Crystals of space group Fm-3m: mean nearest-neighbour distance and band gap

Calculated with r2SCAN in VASP, the mean nearest-neighbour distance and band gap of 17 crystals of space group Fm-3m are set out below. The column of mean atomic mass follows directly from each formula rather than from the calculations.

| crystal | mean nearest-neighbour distance (Å) | band gap (eV) | mean atomic mass (u) |
|---|---|---|---|
| Ba3Ca | 4.2441 | 0.0 | 113.02 |
| Cs2InAgBr6 | 2.9571 | 0.7 | 96.79 |
| Sr6BiSbN2 | 2.8220 | 0.6 | 88.45 |
| K2WBr6 | 2.7790 | 0.0 | 82.38 |
| K2TaBr6 | 2.8145 | 0.0 | 82.06 |
| HfSnPb2O6 | 2.2163 | 3.1 | 80.76 |
| Na2TaBr6 | 2.7958 | 0.0 | 78.48 |
| Cu3Ru | 2.5218 | 0.0 | 72.93 |
| Tl2SnF6 | 2.2221 | 4.9 | 71.27 |
| Cs2LiLuCl6 | 2.8088 | 5.8 | 66.04 |
| NbFe3 | 2.5678 | 0.0 | 65.11 |
| LaCl3 | 3.0775 | 2.9 | 61.31 |
| KZr2BiO6 | 2.2401 | 1.2 | 52.65 |
| K2TeCl6 | 2.7728 | 2.7 | 46.50 |
| Ca2MgWO6 | 2.0854 | 3.2 | 38.43 |
| Ca2OsH6 | 1.9033 | 3.1 | 30.71 |
| Na2PtH6 | 1.8446 | 3.9 | 27.46 |

The largest mean nearest-neighbour distance in the table belongs to Ba3Ca, at 4.2441 Å, and the smallest to Na2PtH6, at 1.8446 Å. Where the mean atomic mass is higher, the mean nearest-neighbour distance is generally larger too. K2WBr6 is an exception: its mean atomic mass is higher than that of LaCl3 (82.38 u against 61.31 u), yet its mean nearest-neighbour distance is smaller (2.7790 Å against 3.0775 Å). Calculations of this kind do not show whether all of these crystals can be made, and some of them exist only on paper.